All 9 crystals that contain tungsten in the table were run with PBE in CP2K 2026.2, and the columns give band gap and effective hole mass. Before these runs, all structures were relaxed with r2SCAN+D3(BJ).

```
crystal,band gap (eV),hole mass (mₑ)
WMo3S8 (Pmm2),0.893,0.73
W2MoS6 (Cm),1.008,0.81
WMoSe2S2 (Pm),0.948,0.82
W3SeS5 (Cm),1.025,0.69
WSeS (P3m1),0.542,1.03
W2TeSe3 (C2/m),0.853,0.95
WMo3Se2S6 (Cm),0.815,0.80
WMoS4 (Cm),0.969,0.69
WSeS (P6_3mc),0.955,0.73
```

For WSeS (P3m1) the band gap is 0.542 eV, the smallest in the set, whereas W3SeS5 reaches 1.025 eV, the largest. Crystals with a larger effective hole mass mostly have a smaller band gap, though not in every case. Compare W2MoS6 with WMo3S8: W2MoS6 has the larger effective hole mass, 0.81 mₑ against 0.73 mₑ, while its band gap of 1.008 eV is larger than the 0.893 eV of WMo3S8.